We tabulate the gap between filled and empty levels, outward shift of the neighbours and maximum shift of a host atom for 11 point defects in crystals that contain titanium. Every entry was calculated. The method is r2SCAN, and the program is the unnamed code.

| crystal | crystal structure | defect | gap between filled and empty levels (eV) | mean outward shift of neighbours (Å) | max. shift of a host atom (Å) |
|---|---|---|---|---|---|
| HfTi2VO8 | Pm | Ti vacancy (site 1 of 2), cell of 23 atoms | 0.6 | 0.192 | 0.43 |
| Ti3O | P-31c | Ti vacancy, cell of 47 atoms | 0.0 | 0.083 | 0.09 |
| HfTiGe2O8 | Immm | Hf-on-Ge antisite, cell of 36 atoms | 2.3 | 0.134 | 0.17 |
| ZrTi3O8 | Cmmm | Zr-on-Ti antisite (site 1 of 2), cell of 48 atoms | 2.5 | 0.103 | 0.13 |
| TiGeO4 | Cmmm | O vacancy (next to 1 Ge and 2 Ti), cell of 23 atoms | 1.5 | -0.148 | 0.67 |
| Ti2SiGeO8 | Immm | O vacancy (next to 1 Ge, 1 Si and 1 Ti), cell of 35 atoms | 1.2 | 0.010 | 0.67 |
| TiPtSi | Pnma | Ti-on-Pt antisite, cell of 24 atoms | 0.0 | -0.011 | 0.11 |
| Zr2HfTiO8 | C222 | O vacancy (next to 1 Hf, 1 Ti and 1 Zr), cell of 35 atoms | 0.5 | 0.023 | 0.10 |
| PbTiO3 | P4mm | Pb-on-Ti antisite, cell of 30 atoms | 1.9 | 0.158 | 0.32 |
| Ti2ZnCdO6 | R3 | Zn-on-Cd antisite, cell of 40 atoms | 3.6 | -0.109 | 0.15 |
| TiPBr | – | Br vacancy, sheet, cell of 35 atoms | 0.0 | 0.191 | 0.21 |

In this table, the outward shift of the neighbours and the gap between filled and empty levels show no clear relation. The largest outward shift of the neighbours belongs to the Ti vacancy in HfTi2VO8, with 0.192 Å. The smallest belongs to the O vacancy in TiGeO4, with -0.148 Å.